Using PBEsol0 in VASP 6.6.1, we calculated the minimum direct gaps of 8 crystals that contain sulfur, which the table below summarizes. The crystal structures had been relaxed with r2SCAN before these calculations. The mean atomic mass is not a calculated result but follows directly from the chemical formula.

| crystal | structure | mean atomic mass (u) | minimum direct gap (eV) |
|---|---|---|---|
| Be4Se3S | P-43m | 38.1 | 4.064 |
| AlAg2BS4 | I-4 | 47.7 | 3.990 |
| ZnS | R3m | 48.7 | 3.874 |
| ZnS | wurtzite | 48.7 | 4.004 |
| ZnS | NiAs type | 48.7 | 3.489 |
| Mg2Cd4Se3S3 | P3m1 | 69.3 | 2.644 |
| Zn2Cd4Se3S3 | P3m1 | 76.1 | 2.314 |
| Cd4Hg2Se3S3 | P3m1 | 98.7 | 1.459 |

The minimum direct gap is largest for Be4Se3S (4.064 eV) and smallest for Cd4Hg2Se3S3 (1.459 eV). The minimum direct gap mostly decreases as the mean atomic mass increases. The trend does not hold for ZnS (wurtzite) and AlAg2BS4. Although the mean atomic mass of ZnS (wurtzite) is higher (48.7 u compared with 47.7 u), its minimum direct gap is larger, at 4.004 eV against 3.990 eV. For the 3 crystals that contain cadmium, the mean minimum direct gap is 2.139 eV. The remaining crystals average 3.884 eV.